Below are 11 crystals that contain germanium. The minimum direct gaps shown for them are HSE06 results from the unnamed code. Before these calculations, the crystal structures had been relaxed. The method for that was r2SCAN. Keep in mind that the mean atomic mass is not computed. It is fixed by the formula.

```
crystal        structure  mean atomic mass (u)  minimum direct gap (eV)
ZnCu2GeTe4           I-4                  96.9                     0.73
Cd2GeSnAs4           I-4                  89.5                     0.34
CdGeAs2            I-42d                  83.7                     0.45
Sc2GeTe            I-42d                  72.5                     1.02
Hf2GeN4            P-3m1                  69.4                     1.33
SiGe3              P-3m1                  61.5                     0.89
TiNiGe      half-Heusler                  59.7                     1.85
Si7Ge5              P3m1                  46.6                     1.57
GeN2                Pa-3                  33.5                     4.37
TiGe3O8             Pmmm                  32.8                     3.06
Al2SiGeO7             Cm                  24.2                     5.71
```

The mean atomic mass and the minimum direct gap tend to go opposite ways. A higher mean atomic mass usually comes with a smaller minimum direct gap. There can be exceptions. Not every pair follows this. For ZnCu2GeTe4, the mean atomic mass is 96.9 u, above the 89.5 u of Cd2GeSnAs4. But the minimum direct gap of ZnCu2GeTe4 is 0.73 eV, which is larger than the 0.34 eV of Cd2GeSnAs4. Al2SiGeO7 has the largest minimum direct gap here, 5.71 eV. Cd2GeSnAs4 has the smallest, 0.34 eV.